This memo covers 11 point defects in crystals that contain tin. For each, change in volume per atom and distance to the site's neighbours were calculated with GFN1-xTB, using tblite 0.8.0.

```
crystal,crystal structure,defect,change in volume (%),mean distance to neighbours (Å)
Mo6SnS8,R-3,12.5% Se,1.5,2.6078
Si2Ge3Sn,Cm,8.33% Al,0.2,2.4943
Ge3Sn,P3m1,"Al-doped, cell of 36 atoms",0.1,2.5387
Si5GeSn2,Pm,"Al-doped, cell of 32 atoms",0.0,2.4973
Ge6SnC,P3m1,"Sb-doped, cell of 32 atoms",-0.4,2.4493
Si7Sn3,R3m,14.3% As,-0.4,2.4853
Si4GeSn,P3m1,"Ga-doped, cell of 36 atoms",-0.5,2.4698
Si4SnC5,R3m,6.25% P,-0.8,1.8922
SiGeSn,P3m1,12.5% Ga,-2.0,2.5235
SiGe5Sn2,P3m1,"P-doped, cell of 32 atoms",-2.1,2.4152
Si3Ge5Sn2,C2,6.67% C,-4.6,2.1130
```

- The distance to the site's neighbours of Mo6SnS8 with 12.5% Se is the largest in the set (2.6078 Å). The distance to the site's neighbours of Si4SnC5 with 6.25% P is the smallest (1.8922 Å).
- The trend is positive. Crystals whose distance to the site's neighbours is larger usually show a larger change in volume per atom.
- SiGeSn with 12.5% Ga and Sb-doped Ge6SnC go against this. SiGeSn with 12.5% Ga has the larger distance to the site's neighbours (2.5235 Å against 2.4493 Å), yet its change in volume per atom is smaller: -2.0 % against -0.4 %.